This table covers 17 crystals of space group I-4m2. For each crystal it gives the band gap, density and mean nearest-neighbour distance. The values come from calculations with r2SCAN in VASP.

```json
[
  {"crystal": "GeBi2Se4", "band gap (eV)": 0.0, "density (g/cm³)": 6.91, "mean nearest-neighbour distance (Å)": 2.854},
  {"crystal": "Zr5HfSi2O16", "band gap (eV)": 4.3, "density (g/cm³)": 6.21, "mean nearest-neighbour distance (Å)": 1.898},
  {"crystal": "AlIn2As2P", "band gap (eV)": 1.1, "density (g/cm³)": 4.74, "mean nearest-neighbour distance (Å)": 2.516},
  {"crystal": "NbAlO4", "band gap (eV)": 2.1, "density (g/cm³)": 4.46, "mean nearest-neighbour distance (Å)": 1.924},
  {"crystal": "RbMg2AsSe", "band gap (eV)": 1.0, "density (g/cm³)": 2.99, "mean nearest-neighbour distance (Å)": 2.672},
  {"crystal": "GaB2SbAs2", "band gap (eV)": 0.4, "density (g/cm³)": 5.55, "mean nearest-neighbour distance (Å)": 2.222},
  {"crystal": "Al2GaSb2P", "band gap (eV)": 0.7, "density (g/cm³)": 4.24, "mean nearest-neighbour distance (Å)": 2.535},
  {"crystal": "Zn3Be2Se4S", "band gap (eV)": 2.5, "density (g/cm³)": 4.71, "mean nearest-neighbour distance (Å)": 2.325},
  {"crystal": "Cd2HgS3", "band gap (eV)": 0.9, "density (g/cm³)": 5.62, "mean nearest-neighbour distance (Å)": 2.551},
  {"crystal": "GeBi2Te4", "band gap (eV)": 0.0, "density (g/cm³)": 7.07, "mean nearest-neighbour distance (Å)": 3.044},
  {"crystal": "TaSi", "band gap (eV)": 0.0, "density (g/cm³)": 10.38, "mean nearest-neighbour distance (Å)": 2.527},
  {"crystal": "Hg5TeS4", "band gap (eV)": 0.0, "density (g/cm³)": 7.49, "mean nearest-neighbour distance (Å)": 2.607},
  {"crystal": "GeBi2S4", "band gap (eV)": 0.0, "density (g/cm³)": 5.97, "mean nearest-neighbour distance (Å)": 2.745},
  {"crystal": "ZrHf2SiO8", "band gap (eV)": 4.7, "density (g/cm³)": 6.99, "mean nearest-neighbour distance (Å)": 1.839},
  {"crystal": "Al3AsP2", "band gap (eV)": 1.8, "density (g/cm³)": 2.84, "mean nearest-neighbour distance (Å)": 2.390},
  {"crystal": "In2SnSe4", "band gap (eV)": 0.0, "density (g/cm³)": 5.98, "mean nearest-neighbour distance (Å)": 2.704},
  {"crystal": "Y2AsPO8", "band gap (eV)": 5.1, "density (g/cm³)": 4.53, "mean nearest-neighbour distance (Å)": 1.732}
]
```

- Crystals with a larger mean nearest-neighbour distance mostly have a smaller band gap.
- Not every pair follows the trend. For RbMg2AsSe, the mean nearest-neighbour distance is 2.672 Å and the band gap is 1.0 eV. For TaSi, they are 2.527 Å and 0.0 eV. So RbMg2AsSe has the larger mean nearest-neighbour distance but the larger band gap.
- AlIn2As2P and GaB2SbAs2 also depart from the tendency: AlIn2As2P has the larger mean nearest-neighbour distance (2.516 Å against 2.222 Å), yet its band gap is larger (1.1 eV against 0.4 eV).
- Compare Zr5HfSi2O16 with NbAlO4. The mean nearest-neighbour distance is almost equal, 1.898 Å against 1.924 Å. The band gap is not, 4.3 eV against 2.1 eV.
- Take the 4 crystals that contain oxygen. Their band gaps average 4.0 eV. The remaining crystals average 0.6 eV.